### Crystals that contain germanium: degree of spin polarisation near the Fermi level and density of states near the Fermi level from calculation

Listed here are 8 crystals that contain germanium together with their degree of spin polarisation near the Fermi level and density of states near the Fermi level, which were obtained from rSCAN calculations in VASP. Prior to computing the properties, each structure was relaxed with PBEsol. No calculation is involved in the mean atomic mass, which follows from the composition given by the formula.

| crystal | structure | mean atomic mass (u) | degree of spin polarisation (%) | DOS within 0.2 eV of the Fermi level (states/eV per atom) |
|---|---|---|---|---|
| Hf3Co3SiGe2 | P-62m | 98.40 | 16.6 | 0.510 |
| VNi2Pd3SiGe2 | Pm | 73.44 | 6.0 | 0.545 |
| Co3Ge2Te2 | R-3m | 82.47 | 41.4 | 0.571 |
| Ti3Co3SiGe2 | P-62m | 54.86 | 16.4 | 0.639 |
| Nb3Co3SiGe2 | P-62m | 69.87 | 11.9 | 0.664 |
| LaMn2Ge2 | I4/mmm | 78.81 | 9.4 | 0.769 |
| FeGe | P2_13 | 64.24 | 51.5 | 0.770 |
| Mn3GaCo3Ge | P4mm | 60.50 | 16.1 | 0.795 |

With 51.5 %, FeGe shows the highest degree of spin polarisation near the Fermi level in the table, while the lowest degree of spin polarisation near the Fermi level, 6.0 %, belongs to VNi2Pd3SiGe2. Here the degree of spin polarisation near the Fermi level and the density of states near the Fermi level appear to be largely unrelated. A mean degree of spin polarisation near the Fermi level of 12.7 % is found for the 4 entries that contain silicon, while the remaining entries give 29.6 %. A similar degree of spin polarisation near the Fermi level does not guarantee a similar density of states near the Fermi level: Ti3Co3SiGe2 and Mn3GaCo3Ge have 16.4 % and 16.1 %, respectively, but 0.639 states/eV per atom and 0.795 states/eV per atom.